# Calculated minimum direct gap and surface energy, films that contain nitrogen

This data set holds 18 films that contain nitrogen with their minimum direct gap and surface energy, all calculated with PBEsol using VASP.

```
crystal            crystal structure    film  minimum direct gap (eV)  surface energy (J/m²)
ScInN2(100)                     C2/m  20.6 Å                      2.0                  1.034
Sc2AlGa3N6(10-10)               P31m   4.9 Å                      1.7                  1.671
AlIn2N3(100)                  Cmc2_1  10.2 Å                      0.9                  1.614
GaB2N3(100)                     Imm2   4.1 Å                      1.1                  2.139
AlN(11-20)                  wurtzite   6.2 Å                      2.8                  2.410
Sc2AlN3(100)                    C2/m  13.8 Å                      0.6                  3.072
Sc3Al2N5(100)                   C2/m  13.3 Å                      0.3                  3.453
MgSiN2(11-20)                    R3m   9.2 Å                      1.6                  1.038
Sc4InN5(110)                  I4/mmm   9.0 Å                      0.8                  1.202
Li2SnN2(11-20)                 P-3m1   8.1 Å                      0.7                  1.564
NbNO(001)                     P2_1/c  10.2 Å                      1.6                  1.628
AlNO4(100)                      P2_1  11.6 Å                      2.0                 -0.508
Y2AlInN4(11-20)                 P3m1   5.4 Å                      1.0                  1.215
Sc3InN4(100)                  I4/mmm  11.3 Å                      1.2                  1.155
CaLiN(010)                      Pnma   7.3 Å                      0.9                  1.050
MgGeN2(010)                   Pna2_1   9.9 Å                      2.2                  1.809
GaAlN2(100)                   Pmn2_1   6.3 Å                      2.3                  2.125
AlGa3In2N6(10-10)               P31m   9.9 Å                      1.2                  1.594
```

In this set, the surface energy did not follow the minimum direct gap in any clear way. At the two ends of the range of surface energy stood Sc3Al2N5(100) with 3.453 J/m² and AlNO4(100) with -0.508 J/m².